# Films with (110) faces: surface energy and mean nearest-neighbour distance

For 11 films with (110) faces we compute the surface energy and mean nearest-neighbour distance with Stillinger-Weber, using LAMMPS, and collect the results in the table below.

| crystal | crystal structure | film | surface energy (J/m²) | mean nearest-neighbour distance (Å) |
|---|---|---|---|---|
| CdTe(110) | zinc blende | 11.4 Å | 0.55 | 2.82 |
| ZnSe(110) | zinc blende | 16.2 Å | 0.95 | 2.45 |
| ZnTe(110) | zinc blende | 17.1 Å | 0.72 | 2.64 |
| CdS(110) | zinc blende | 8.3 Å | 0.92 | 2.53 |
| HgS(110) | zinc blende | 6.2 Å | 0.66 | 2.54 |
| HgSe(110) | zinc blende | 6.6 Å | 0.53 | 2.63 |
| GaN(110) | zinc blende | 11.3 Å | 2.42 | 1.95 |
| HgTe(110) | zinc blende | 11.5 Å | 0.42 | 2.80 |
| ZnS(110) | zinc blende | 11.4 Å | 1.19 | 2.34 |
| HgZnTe2(110) | I-42d | 13.4 Å | 0.56 | 2.68 |
| Cd3SeS2(110) | Cmc2_1 | 12.6 Å | 0.86 | 2.54 |

The table shows a general tendency for the mean nearest-neighbour distance to drop as the surface energy grows. Compare HgZnTe2(110) with HgSe(110). The surface energy of HgZnTe2(110) is higher (0.56 J/m² against 0.53 J/m²), while its mean nearest-neighbour distance is larger (2.68 Å against 2.63 Å). The surface energy spans a range from 0.42 J/m² for HgTe(110) to 2.42 J/m² for GaN(110).